The density of states near the Fermi level and outward shift of the neighbours of 13 point defects in crystals that contain silicon are collected here. Each value is the result of a calculation with PBEsol in the unnamed code.

```
crystal     crystal structure                                             defect  DOS within 0.4 eV of the Fermi level (states/eV per atom)  mean outward shift of neighbours (Å)
TiPdSi2                Pmc2_1                       Ti vacancy, cell of 31 atoms                                                      0.469                                 -0.08
SiGe2Sn                Pmn2_1                Ge-on-Si antisite, cell of 32 atoms                                                      0.058                                  0.05
Si2GeSn                  P3m1                Si-on-Ge antisite, cell of 36 atoms                                                      0.086                                 -0.04
Ti3VSi4                  Pmmm                 Si-on-V antisite, cell of 32 atoms                                                      0.618                                  0.02
CoNiSi4                P4/mmm                       Si vacancy, cell of 23 atoms                                                      0.310                                 -0.01
TaNb2SiC4                P3m1                       Ta vacancy, cell of 31 atoms                                                      0.390                                  0.05
Mg2Pd3Si                 R-3m                Pd-on-Si antisite, cell of 24 atoms                                                      0.356                                  0.15
CoNi4Si10                Immm  Co-on-Ni antisite (site 2 of 2), cell of 30 atoms                                                      0.183                                 -0.02
Ni2PtIrSi4                 Pm         Ni vacancy (site 1 of 2), cell of 31 atoms                                                      0.276                                 -0.02
ZrTiSi4                  Amm2         Si vacancy (site 4 of 4), cell of 53 atoms                                                      0.277                                 -0.03
Ti6AlSiC4               P-6m2                       Al vacancy, cell of 47 atoms                                                      0.399                                  0.00
Cu2SiTe3                 Imm2                Cu-on-Si antisite, cell of 30 atoms                                                      0.330                                 -0.04
Ti4Si3Ge                 P2/m         Si vacancy (site 2 of 3), cell of 31 atoms                                                      0.681                                 -0.02
```

The outward shift of the neighbours and the density of states near the Fermi level show no clear relation in this table. The Pd-on-Si antisite in Mg2Pd3Si has the largest outward shift of the neighbours in the table, 0.15 Å. The smallest outward shift of the neighbours belongs to the Ti vacancy in TiPdSi2, at -0.08 Å.